Each row of the table is one of 17 magnesium-doped crystals, with its maximum gap near the Fermi level and distance to the site's neighbours as obtained from r2SCAN calculations in the unnamed plane-wave code.

```
crystal	crystal structure	defect	max. gap near the Fermi level (eV)	mean distance to neighbours (Å)
Al7GaAs8	P-4m2	Mg-doped, cell of 32 atoms	1.78	2.5640
GaAlP2	P3m1	Mg-doped, cell of 36 atoms	1.86	2.4915
ScAl2In3N6	P31m	Mg-doped, cell of 36 atoms	1.93	2.0666
AlGaBi2O6	R3	Mg-doped, cell of 40 atoms	3.73	2.2197
Al2GaInN4	Cm	Mg-doped, cell of 32 atoms	2.25	2.0603
Ba2CuO2F	R-3m	Mg-doped, cell of 42 atoms	1.55	1.8785
Sc2InN3	P-3m1	Mg-doped, cell of 48 atoms	1.26	2.2970
ZrO2	P2_1/c	Mg-doped, cell of 24 atoms	3.35	2.1797
CdSiP2	I-42d	Mg-doped, cell of 32 atoms	1.60	2.5365
Si3N4	P31c	Mg-doped, cell of 28 atoms	4.65	1.9697
ScB3O6	C2	Mg-doped, cell of 40 atoms	5.07	2.1957
Al2InSb3	Cm	Mg-doped, cell of 24 atoms	1.05	2.7763
NbAu3Te4	P-43m	Mg-doped, cell of 32 atoms	0.81	2.7515
AlGa2In2P5	Cm	Mg-doped, cell of 30 atoms	1.82	2.5034
InAgSe2	I-42d	Mg-doped, cell of 32 atoms	0.43	2.6133
Ga3InP4	Amm2	Mg-doped, cell of 32 atoms	1.45	2.4616
GeSb2Te4	–	Mg-doped, sheet, cell of 28 atoms	0.73	2.9836
```

In this table, a larger maximum gap near the Fermi level mostly goes along with a smaller distance to the site's neighbours. This does not hold for Mg-doped AlGaBi2O6 and Mg-doped Ba2CuO2F. Although Mg-doped AlGaBi2O6 has the larger maximum gap near the Fermi level of the two (3.73 eV against 1.55 eV), its distance to the site's neighbours is larger, at 2.2197 Å against 1.8785 Å.